We calculated distance to the site's neighbours and density of states near the Fermi level for 10 point defects in crystals that contain magnesium. The method was PBEsol, and the program was VASP.

```
crystal     crystal structure                      defect  mean distance to neighbours (Å)  DOS within 0.4 eV of the Fermi level (states/eV per atom)
Mg4GaBi                  R-3m  Al-doped, cell of 24 atoms                           3.0458                                                       0.21
MgZn2                P6_3/mmc  Sc-doped, cell of 36 atoms                           3.0212                                                       0.27
Mg2Cd3Ag3               P-6m2  In-doped, cell of 24 atoms                           2.9940                                                       0.28
MgAg                     R-3m                    12.5% Zn                           2.9091                                                       0.30
Mg16ScAl12              I-43m  Ag-doped, cell of 29 atoms                           3.2462                                                       0.38
Mg14SiSb                P-6m2                    2.38% Li                           3.1259                                                       0.38
Mg                        hcp                    6.25% Si                           3.0801                                                       0.39
LiMg7                   P-6m2  Si-doped, cell of 32 atoms                           3.0951                                                       0.40
BaMg2Tl               Heusler  Zn-doped, cell of 32 atoms                           3.1767                                                       0.41
YMg2                 P6_3/mmc                    8.33% Sr                           3.6235                                                       1.07
```

As a tendency, a larger distance to the site's neighbours goes with a higher density of states near the Fermi level. The tendency does not hold for Al-doped Mg4GaBi and MgAg with 12.5% Zn. Al-doped Mg4GaBi has a larger distance to the site's neighbours (3.0458 Å vs. 2.9091 Å). Its density of states near the Fermi level is nonetheless lower (0.21 states/eV per atom vs. 0.30 states/eV per atom). For the distance to the site's neighbours, MgAg with 12.5% Zn marks the low end of the table and YMg2 with 8.33% Sr the high end.